Values of effective hole mass and band gap for a set of crystals that contain aluminium

The following table collects the calculated effective hole mass and band gap of 6 crystals that contain aluminium. The calculations were carried out in SIESTA 5.4.2 at the PBE level. A note on the mass column. No calculation is needed for it. It comes from the chemical formula alone.

```
crystal      structure  mean atomic mass (u)  hole mass (mₑ)  band gap (eV)
NbAlPb2O6       P4/mmm                    63             0.5          0.862
MgZnAl4Se8       F-43m                    59             0.6          1.574
Al4SbAs2P           Pm                    51             0.2          0.759
Al5Ga2As5P2        R3m                    51             0.2          1.222
LuYAl2O6           R32                    41             0.9          5.279
CaHfAl2O6          R32                    37             0.9          3.849
```

Now compare effective hole mass and band gap. Crystals with a larger effective hole mass mostly have a larger band gap as well. This is a tendency, not a strict rule. Here is a case that breaks the rule. NbAlPb2O6 has an effective hole mass of 0.5 mₑ, Al5Ga2As5P2 one of 0.2 mₑ. So the effective hole mass is larger for NbAlPb2O6. Its band gap is 0.862 eV, though, and that is smaller than 1.222 eV for Al5Ga2As5P2. A known pattern: band gaps from PBE are mostly smaller than measured.